# Density of states near the Fermi level and density of crystals of three elements

Below are the density of states near the Fermi level and density of 8 crystals of three elements. They were calculated with rSCAN. The program was VASP.

| crystal | structure | DOS within 0.2 eV of the Fermi level (states/eV per atom) | density (g/cm³) |
|---|---|---|---|
| LiLaAg2 | P4/mmm | 0.644 | 6.428 |
| HfTiC2 | R-3m | 0.129 | 9.222 |
| InNi2Sn | Heusler | 0.309 | 9.506 |
| VWSb2 | P-6m2 | 0.392 | 10.243 |
| NbCo2Rh | P4/mmm | 0.730 | 10.301 |
| ZrHf2C3 | I4/mmm | 0.114 | 10.637 |
| LuPtSn | P-62m | 0.297 | 13.011 |
| CoRu2W | P4/mmm | 0.792 | 14.060 |

No clear link between the density of states near the Fermi level and the density appears in this table. Among these crystals, the density is highest for CoRu2W (14.060 g/cm³). It is lowest for LiLaAg2 (6.428 g/cm³).